Here you find 11 iron-doped crystals with their substitution energy and distance to the site's neighbours, all calculated with PET-OMat-S+D3(BJ) using UPET.

```
crystal   crystal structure                                                              defect  substitution energy (eV)  mean distance to neighbours (Å)
WMoS4                 P-6m2  Fe-doped, +2% biaxial strain in the (0001) plane, cell of 24 atoms                     2.495                            2.318
MoS2               P6_3/mmc                                          Fe-doped, cell of 24 atoms                     2.402                            2.304
WSeS                  P-6m2                                          Fe-doped, cell of 24 atoms                     2.357                            2.331
W4SeS7                 P3m1                                          Fe-doped, cell of 48 atoms                     2.324                            2.323
W3MoS8                 Pmm2                                          Fe-doped, cell of 24 atoms                     2.286                            2.320
AlGa3P4               P-43m                                          Fe-doped, cell of 32 atoms                     1.945                            2.277
WMo3Se8                Pmm2                                          Fe-doped, cell of 24 atoms                     1.930                            2.456
Ga8Se5S3               P3m1                                          Fe-doped, cell of 48 atoms                     1.823                            2.405
Mn4Al11                 P-1                                          Fe-doped, cell of 30 atoms                     0.650                            2.647
InCuSe2               I-42d                                          Fe-doped, cell of 32 atoms                     0.597                            2.411
RuSb2                  Pnnm                                          Fe-doped, cell of 24 atoms                     0.536                            2.572
```

The distance to the site's neighbours ranges from 2.277 Å for Fe-doped AlGa3P4 up to 2.647 Å for Fe-doped Mn4Al11. A higher substitution energy tends to come with a smaller distance to the site's neighbours here, although the pattern is not strict. There are exceptions, such as Fe-doped WSeS and Fe-doped AlGa3P4: Fe-doped WSeS has the higher substitution energy (2.357 eV against 1.945 eV), yet its distance to the site's neighbours is larger (2.331 Å against 2.277 Å). The 6 crystals that contain sulfur have a mean distance to the site's neighbours of 2.333 Å. For the others the mean is 2.473 Å. For the defect energies, the defects are neutral and any atom added or removed is exchanged with its pure element.